### Crystals that contain germanium: formation energy, band gap and mean nearest-neighbour distance

This screening covers 15 crystals that contain germanium. For each crystal, the formation energy, band gap and mean nearest-neighbour distance were computed at the r2SCAN+D3(BJ) level using the unnamed code.

| crystal | structure | formation energy (eV/atom) | band gap (eV) | mean nearest-neighbour distance (Å) |
|---|---|---|---|---|
| SiGeS4 | Pbcm | −0.6261 | 2.5 | 2.179 |
| Sc2GeTe | I-42d | −0.6630 | 0.7 | 2.671 |
| AlGa3GeSb2Te | Cm | −0.2173 | 0.6 | 2.521 |
| BeCu2GeSe4 | I-4 | −0.4390 | 0.7 | 2.290 |
| ZrGeO4 | I4_1/amd | −2.8153 | 5.2 | 1.804 |
| SiGe3O8 | C2/m | −2.1241 | 3.3 | 1.817 |
| Ge3SnSe2S6 | P1 | −0.4398 | 2.3 | 2.259 |
| MgGeP2 | I-42d | −0.3970 | 1.7 | 2.374 |
| ZrTiSi3Ge | C2 | −0.5174 | 0.0 | 2.601 |
| WSiGe | Cmmm | −0.1207 | 0.0 | 2.614 |
| Mg2SiGeSe6 | R3 | −0.6714 | 0.6 | 2.502 |
| Ca2SiGeN4 | I-4 | −1.1875 | 4.4 | 1.929 |
| ZrHfSiGeO8 | I-4 | −3.1330 | 4.9 | 1.779 |
| Zr2SiGeO8 | I-4m2 | −3.1318 | 5.3 | 1.755 |
| MgGeO3 | Cmcm | −2.2712 | 3.8 | 1.924 |

Of all crystals listed, WSiGe has the highest formation energy (−0.1207 eV/atom). ZrHfSiGeO8 has the lowest formation energy (−3.1330 eV/atom). Formation energy and band gap tend to move in opposite directions. Where the formation energy is higher, the band gap is usually smaller.

Ge3SnSe2S6 and Mg2SiGeSe6 run against this trend. Ge3SnSe2S6 has the higher formation energy (−0.4398 eV/atom against −0.6714 eV/atom). Yet its band gap is larger, at 2.3 eV against 0.6 eV. MgGeP2 and ZrTiSi3Ge form another exception. The formation energy of MgGeP2 (−0.3970 eV/atom) is higher than that of ZrTiSi3Ge (−0.5174 eV/atom). The band gap of MgGeP2 (1.7 eV) is, however, larger than that of ZrTiSi3Ge (0.0 eV). Of the crystals listed, 5 contain oxygen. These have a mean formation energy of −2.6951 eV/atom, compared with −0.5279 eV/atom for the remainder.